Calculations with HSE06@PBE in GPAW gave the minimum direct gaps of 9 crystals of space group R-3m, which are listed in the table. All structures were taken from prior relaxations with r2SCAN. The mean atomic mass column followed directly from each formula and was not calculated.

| crystal | mean atomic mass (u) | minimum direct gap (eV) |
|---|---|---|
| LiN3 | 12.24 | 5.477 |
| LiRhO2 | 35.46 | 3.257 |
| CaAs2C | 50.48 | 1.359 |
| KBiO2 | 70.02 | 2.886 |
| NaPt2S3 | 84.89 | 1.874 |
| NaBiSe2 | 97.48 | 1.798 |
| CsPt2S3 | 103.21 | 2.226 |
| CsPt2Se3 | 126.66 | 1.777 |
| CsPt2Te3 | 150.98 | 1.097 |

Of all entries, LiN3 gave the largest minimum direct gap (5.477 eV) and CsPt2Te3 the smallest (1.097 eV). Crystals with a higher mean atomic mass mostly had a smaller minimum direct gap. An exception appeared between CsPt2S3 and CaAs2C. The mean atomic mass was 103.21 u for CsPt2S3 and 50.48 u for CaAs2C, but the minimum direct gap was 2.226 eV and 1.359 eV, so the minimum direct gap of CsPt2S3 was larger. Down one group of the periodic table, the minimum direct gap fell steadily: CsPt2S3 2.226 eV, CsPt2Se3 1.777 eV, CsPt2Te3 1.097 eV. The mean minimum direct gap was 1.744 eV for the 4 crystals that contain platinum and 2.955 eV for all other entries.